Here we collect calculated maximum atomic spin moment and density of states near the Fermi level for 11 point defects in crystals that contain cobalt. The calculations used LAK and were run in VASP 6.6.1. Structural relaxation was done beforehand with PBE.

```
crystal     crystal structure                                                defect  max. spin moment of an atom (μB)  DOS within 0.4 eV of the Fermi level (states/eV per atom)
FeCo                CsCl type                                                25% Ru                              3.15                                                       0.24
Al2CoNi                  Imm2            Co vacancy (site 3 of 3), cell of 23 atoms                              1.19                                                       0.32
Al4CoRhRu2             P4/mmm                                                25% Mo                              1.80                                                       0.32
FeCoMo4B4                P4/m                                                25% Ga                              2.75                                                       0.50
Mn2CoSi                 F-43m  Mn vacancy (next to 4 Mn and 4 Si), cell of 31 atoms                              3.56                                                       0.52
Co                        fcc                                              6.25% Ru                              1.99                                                       0.59
Zr2FeCo3                 R-3m                                                25% Na                              2.77                                                       0.69
Co3Ir                P6_3/mmc                            Pd-doped, cell of 24 atoms                              2.06                                                       0.72
TaNbCo4                 F-43m                          Ta vacancy, cell of 23 atoms                              1.99                                                       0.87
Co2Ni9Pt               P4/mmm                                              11.1% Cu                              2.12                                                       0.90
TiNbCo4                 F-43m                             W-doped, cell of 24 atoms                              1.74                                                       1.01
```

In this table there is no clear relation between the maximum atomic spin moment and the density of states near the Fermi level. Looking at the maximum atomic spin moment column, the largest value is 3.56 μB for the Mn vacancy in Mn2CoSi and the smallest is 1.19 μB for the Co vacancy in Al2CoNi.